The table lists distance to the site's neighbours and change in volume per atom for 10 point defects in crystals that contain bromine, calculated with SevenNet-l3i5+D3(BJ) in SevenNet.

| crystal | crystal structure | defect | mean distance to neighbours (Å) | change in volume (%) |
|---|---|---|---|---|
| Ca2H2BrCl | P4mm | S-doped, cell of 24 atoms | 2.81 | -1.605 |
| BaBrF | P4/nmm | Cl-doped, cell of 24 atoms | 3.40 | -0.928 |
| NiIBr | R3m | Te-doped, cell of 24 atoms | 2.58 | -1.320 |
| Sb4S4I3Br | Pm | As-doped, cell of 24 atoms | 2.70 | 0.381 |
| Cs2AgBiBr6 | Fm-3m | Mg-doped, cell of 40 atoms | 2.71 | -2.582 |
| Li6BrCl5 | P2/m | F-doped, cell of 24 atoms | 2.36 | -2.884 |
| NaAgBr2 | R-3m | Se-doped, cell of 28 atoms | 2.81 | -0.766 |
| LiInI2Br2 | P2/m | Sn-doped, cell of 24 atoms | 2.85 | -0.164 |
| LuScBr2O2 | P4mm | Te-doped, cell of 24 atoms | 3.26 | 0.866 |
| Cu2BrCl | P4_2cm | Ag-doped, cell of 32 atoms | 2.47 | 1.909 |

Cl-doped BaBrF has the largest distance to the site's neighbours in the table, 3.40 Å. The smallest distance to the site's neighbours, 2.36 Å, belongs to F-doped Li6BrCl5. Across these crystals, the distance to the site's neighbours gives no clear indication of the change in volume per atom. As-doped Sb4S4I3Br and Mg-doped Cs2AgBiBr6 have nearly the same distance to the site's neighbours (2.70 Å and 2.71 Å) but clearly different change in volume per atom (0.381 % and -2.582 %). Separating the 3 crystals that contain chlorine gives a mean distance to the site's neighbours of 2.55 Å for them and 2.90 Å for the rest.